Summary of bulk modulus, transverse speed of sound, Young's modulus and formation energy for crystals that contain nickel

The table below gives the calculated bulk modulus, transverse speed of sound, Young's modulus and formation energy of 9 crystals that contain nickel, obtained with PBEsol in VASP 6.6.1.

| crystal | bulk modulus (GPa) | transverse speed of sound (km/s) | Young's modulus (GPa) | formation energy (eV/atom) |
|---|---|---|---|---|
| NiAs2 (C2/c) | 90.85 | 2.732 | 127.85 | -0.16 |
| Ni3Se2 (R32) | 124.64 | 2.646 | 140.25 | -0.31 |
| Ti6Co2NiW3 (Cmmm) | 193.11 | 2.567 | 175.78 | -0.21 |
| NiRuSi4 (R-3m) | 165.80 | 2.741 | 112.88 | -0.41 |
| Ni3Ir (Pmm2) | 255.11 | 2.681 | 254.90 | 0.05 |
| Ni3IrSi8 (Pm-3m) | 174.95 | 3.315 | 177.28 | -0.50 |
| ScNi (CsCl type) | 119.58 | 2.984 | 132.32 | -0.50 |
| Ni3Si (Cu3Au type) | 239.46 | 3.799 | 304.52 | -0.53 |
| LiNi3H4 (Pm-3m) | 172.14 | 3.511 | 203.93 | -0.24 |

The transverse speed of sound generally runs against the formation energy: where one is higher, the other is usually lower. One exception is NiAs2, whose formation energy of -0.16 eV/atom is higher than the -0.31 eV/atom of Ni3Se2, whilst its transverse speed of sound, 2.732 km/s, is higher than 2.646 km/s. The 3 crystals that contain silicon have a mean formation energy of -0.48 eV/atom, against -0.23 eV/atom for the rest. Of these crystals, Ni3Ir has the highest formation energy, at 0.05 eV/atom, whilst Ni3Si has the lowest formation energy, at -0.53 eV/atom.